Table of volume per atom and density for crystals that contain aluminium

For 12 crystals that contain aluminium, the volume per atom and density were calculated with PBEsol using GPAW, and the results are collected below.

| crystal | volume per atom (Å³) | density (g/cm³) |
|---|---|---|
| AlGa2As3 (Pm) | 23.00 | 4.707 |
| LuAl3 (Cu3Au type) | 17.88 | 5.940 |
| TiAlCu (P3m1) | 14.43 | 5.307 |
| Ta4AlTe4Se4 (F-43m) | 24.54 | 8.208 |
| LiAl7 (P-6m2) | 16.35 | 2.486 |
| AlGaIn2As4 (P-42m) | 25.38 | 5.119 |
| Al5Co (P2/m) | 14.40 | 3.727 |
| AlTl (R-3m) | 22.92 | 8.381 |
| AlPtW6 (P-4m2) | 15.38 | 17.884 |
| Al4NiAgIr2 (Cmmm) | 13.60 | 10.053 |
| Al5Cu (Amm2) | 15.35 | 3.577 |
| AlGaAu (R-3m) | 18.36 | 8.855 |

The volume per atom is largest for AlGaIn2As4, at 25.38 Å³, and smallest for Al4NiAgIr2, at 13.60 Å³. Knowing the volume per atom of a crystal here says little about its density.

Dividing the mean atomic mass, in u, by the volume per atom, in Å³, and multiplying by 1.6605 yields the density in g/cm³. AlPtW6 and Al5Cu nearly match in volume per atom (15.38 Å³, 15.35 Å³) but not in density (17.884 g/cm³, 3.577 g/cm³).